Films that contain nickel and their computed work function, mean nearest-neighbour distance and density of states near the Fermi level

The table lists work function, mean nearest-neighbour distance and density of states near the Fermi level for 16 films that contain nickel. All values were calculated with LDA in SIESTA.

| crystal | crystal structure | film | work function (eV) | mean nearest-neighbour distance (Å) | DOS within 0.2 eV of the Fermi level (states/eV per atom) |
|---|---|---|---|---|---|
| Zr2NiPt(001) | – | 8 Å, Pt at the surface | 4.1 | 2.60 | 0.91 |
| InNiAg(100) | I4mm | 6.3 Å | 4.4 | 2.56 | 0.59 |
| Sc2Ni2Sn(100) | P4/mbm | 7.0 Å | 3.1 | 2.51 | 0.72 |
| Hf3NiPd3Si2(001) | – | 11 Å, Ni at the surface | 3.5 | 2.47 | 0.72 |
| Ni3AuPt(100) | – | 8 Å, Au at the surface | 5.3 | 2.46 | 1.57 |
| In3Ni2(10-10) | P-3m1 | 3.8 Å | 4.2 | 2.44 | 0.84 |
| NiPd(11-20) | R-3m | 4.0 Å | 4.8 | 2.44 | 1.89 |
| NiCu6(001) | – | 8 Å, Cu at the surface | 4.7 | 2.43 | 0.42 |
| NiSb2(001) | Pnnm | 5.8 Å | 4.6 | 2.43 | 0.54 |
| Mn2Fe3Ni5(110) | – | 9 Å, Mn at the surface | 4.3 | 2.41 | 1.02 |
| FeNi(110) | P4/mmm | 8.7 Å | 4.6 | 2.40 | 0.94 |
| Fe3Ni5Cu2(110) | – | 9 Å, Cu at the surface | 4.8 | 2.40 | 0.82 |
| Co3Ni2(0001) | – | 10 Å, Ni at the surface | 5.0 | 2.38 | 1.22 |
| NiPtSiGe(110) | Pmc2_1 | 9.1 Å | 4.9 | 2.32 | 0.37 |
| NiS(001) | – | 14 Å, S at the surface | 5.4 | 2.19 | 0.80 |
| Ni3S2(0001) | R32 | 7.0 Å | 5.4 | 2.18 | 1.05 |

The largest mean nearest-neighbour distance belongs to Zr2NiPt(001). The smallest belongs to Ni3S2(0001). Where the work function is larger, the mean nearest-neighbour distance is usually smaller. The tendency does not hold for Ni3AuPt(100) and FeNi(110). Ni3AuPt(100) has a larger work function (5.3 eV vs. 4.6 eV). Its mean nearest-neighbour distance is nonetheless larger (2.46 Å vs. 2.40 Å).